Calculations with PBEsol in VASP provided the Young's modulus, minimum direct gap and longitudinal speed of sound for the 10 crystals that contain phosphorus in the following table.

\begin{tabular}{lrrrr}
\hline
crystal & structure & Young's modulus (GPa) & minimum direct gap (eV) & longitudinal speed of sound (km/s) \\
\hline
OsP2 & Pnnm & 398.9 & 1.114 & 6.9 \\
Al2B2AsP3 & Amm2 & 174.4 & 0.427 & 8.1 \\
Al3Ga3Sb2As3P & Cm & 96.0 & 1.009 & 5.1 \\
ScAlP2 & P-4m2 & 29.2 & 1.246 & 6.0 \\
FePI & Pmn2\_1 & 174.0 & 0.752 & 5.4 \\
Ba2SbPO6 & Fm-3m & 198.1 & 2.790 & 6.2 \\
In3AsP2 & Imm2 & 78.4 & 0.213 & 4.5 \\
B4Sb2AsP & I-42m & 249.5 & 0.728 & 7.0 \\
MgPbP2 & I-42d & 58.0 & 0.417 & 4.2 \\
GaP & Pa-3 & 141.1 & 0.213 & 5.9 \\
\hline
\end{tabular}

There is a tendency for the longitudinal speed of sound to be higher where the Young's modulus is higher. For Al3Ga3Sb2As3P and ScAlP2, the tendency is reversed. Although Al3Ga3Sb2As3P has the higher Young's modulus (96.0 GPa against 29.2 GPa), its longitudinal speed of sound of 5.1 km/s is lower than that of ScAlP2, 6.0 km/s. A close match in Young's modulus does not mean a close match in longitudinal speed of sound: Al2B2AsP3 and FePI have 174.4 GPa and 174.0 GPa, but 8.1 km/s and 5.4 km/s. For longitudinal speed of sound, the extremes are Al2B2AsP3 with 8.1 km/s and MgPbP2 with 4.2 km/s.